## Crystals of four elements: longitudinal speed of sound, density, shear modulus and transverse speed of sound

Here are 9 crystals of four elements, each with its longitudinal speed of sound, density, shear modulus and transverse speed of sound. The numbers come from calculations with SevenNet-0, run in SevenNet 0.13.0.

```
crystal	structure	longitudinal speed of sound (km/s)	density (g/cm³)	shear modulus (GPa)	transverse speed of sound (km/s)
Ti2Mo2CN	Imm2	7.01	6.8	97	3.771
Lu2AlGaO6	C2/m	5.85	8.0	83	3.208
Hf2TiNbO8	Pmmm	6.57	7.1	77	3.287
HfRuSn2O6	C2/m	4.84	7.7	57	2.712
SrTi2PbO6	Pmm2	4.28	5.8	38	2.563
LaYNb2O8	C2	5.36	5.5	37	2.605
Al12Sb2AsP9	Cm	6.46	2.9	31	3.307
Na2V3MnO8	R3	5.98	3.8	31	2.838
KTiTlF6	P3m1	2.80	4.5	8	1.342
```

There is a clear tendency here. The shear modulus is usually higher when the density is higher. HfRuSn2O6 and Ti2Mo2CN break the pattern. The density of HfRuSn2O6, 7.7 g/cm³, is higher than the 6.8 g/cm³ of Ti2Mo2CN. Even so, its shear modulus is lower: 57 GPa against 97 GPa. Ti2Mo2CN has the highest shear modulus in the table. The lowest belongs to KTiTlF6.